### The maximum gap near the Fermi level and change in volume per atom of point defects in crystals that contain tellurium

I ran r2SCAN calculations in the unnamed code for 11 point defects in crystals that contain tellurium, and the table collects the resulting maximum gap near the Fermi level and change in volume per atom.

| crystal | crystal structure | defect | max. gap near the Fermi level (eV) | change in volume (%) |
|---|---|---|---|---|
| GaInTe2 | I4/mcm | Ti-doped, cell of 32 atoms | 0.2 | 0.85 |
| InCdSbTe | R3m | Bi-doped, cell of 28 atoms | 0.3 | 0.67 |
| CdTe | zinc blende | 12.5% Nb | 0.5 | 0.16 |
| ZnInAsTe | R3m | Br-doped, cell of 28 atoms | 0.6 | 1.17 |
| ZnCdTe2 | P3m1 | 25% In | 0.8 | 1.86 |
| Mg2Cd2Te3Se | C2 | 5.56% Sb | 1.2 | 0.03 |
| Ga2TeS2 | I4_1md | 12.5% As | 1.3 | -0.55 |
| MgZnCdTe3 | P3m1 | I-doped, cell of 36 atoms | 1.4 | 1.54 |
| MgTe | NiAs type | Se-doped, cell of 48 atoms | 1.5 | -0.87 |
| MgZn4Te2Se3 | Cm | 16.7% As | 1.7 | -0.36 |
| ZnTe | zinc blende | 6.25% Cd | 1.7 | 1.34 |

There is no obvious pattern connecting the maximum gap near the Fermi level with the change in volume per atom in this set.